### The minimum optical phonon frequency, lattice parameter a, formation energy and band gap of crystals of space group I4/mmm that contain bromine

Calculations with the unnamed plane-wave code at the PBEsol level furnish the minimum optical phonon frequency, lattice parameter a, formation energy and band gap of the 7 crystals of space group I4/mmm that contain bromine collected in the following table.

| crystal | min. optical phonon at Γ (cm⁻¹) | a (Å) | formation energy (eV/atom) | band gap (eV) |
|---|---|---|---|---|
| YBiSbBrO4 | 63.35 | 5.40 | -2.0940 | 0.9 |
| Li5BrCl4 | 64.12 | 3.64 | -1.8367 | 5.7 |
| Na5BrCl4 | 42.52 | 4.02 | -1.8108 | 4.6 |
| K2Na3Br5 | 28.94 | 4.42 | -1.7226 | 4.0 |
| Ag5BrCl4 | 18.29 | 3.90 | -0.4112 | 0.4 |
| Cu5BrCl4 | -52.99 | 3.61 | -0.2371 | 0.3 |
| Au5BrCl4 | -44.73 | 4.25 | 0.1803 | 0.0 |

Of the crystals in the table, Li5BrCl4 has the highest minimum optical phonon frequency, at 64.12 cm⁻¹, and Cu5BrCl4 the lowest, at -52.99 cm⁻¹. Taken as a whole, the table shows the minimum optical phonon frequency decreasing as the formation energy increases, albeit not in every case. Compare Li5BrCl4 with YBiSbBrO4. With -1.8367 eV/atom against -2.0940 eV/atom, Li5BrCl4 has a higher formation energy, yet its minimum optical phonon frequency of 64.12 cm⁻¹ is higher than the 63.35 cm⁻¹ of YBiSbBrO4. A negative figure among the phonon frequencies tabulated here should be understood as an imaginary frequency, from which it follows that the structure is not stable in this form.